Mean nearest-neighbour distance and density in a set of crystals of two elements

The table below lists the mean nearest-neighbour distance and density of 10 crystals of two elements, all of which were calculated with PW91 in GPAW 26.7.0.

```
crystal           mean nearest-neighbour distance (Å)  density (g/cm³)
Cu3Sn (Fm-3m)                                   2.674            8.721
SrHg (CsCl type)                                3.474            7.412
CoSi (P2_13)                                    2.323            6.587
ScTe (NiAs type)                                2.948            5.597
ZrSi (Cmmm)                                     2.739            5.436
Ag2S (Pn-3m)                                    2.354            5.124
LaP (rock salt)                                 3.026            5.091
LaSi2 (P6/mmm)                                  2.680            4.959
NaF (rock salt)                                 2.338            2.729
Mg3P2 (Pn-3m)                                   2.605            2.056
```

Of all the crystals in the table, SrHg has the largest mean nearest-neighbour distance at 3.474 Å, while CoSi has the smallest mean nearest-neighbour distance at 2.323 Å. Comparing the density with the mean nearest-neighbour distance, no clear relation between the two can be seen for these crystals. A useful comparison is between Ag2S and LaP: their density is very similar at 5.124 g/cm³ and 5.091 g/cm³, while their mean nearest-neighbour distance is clearly different at 2.354 Å and 3.026 Å.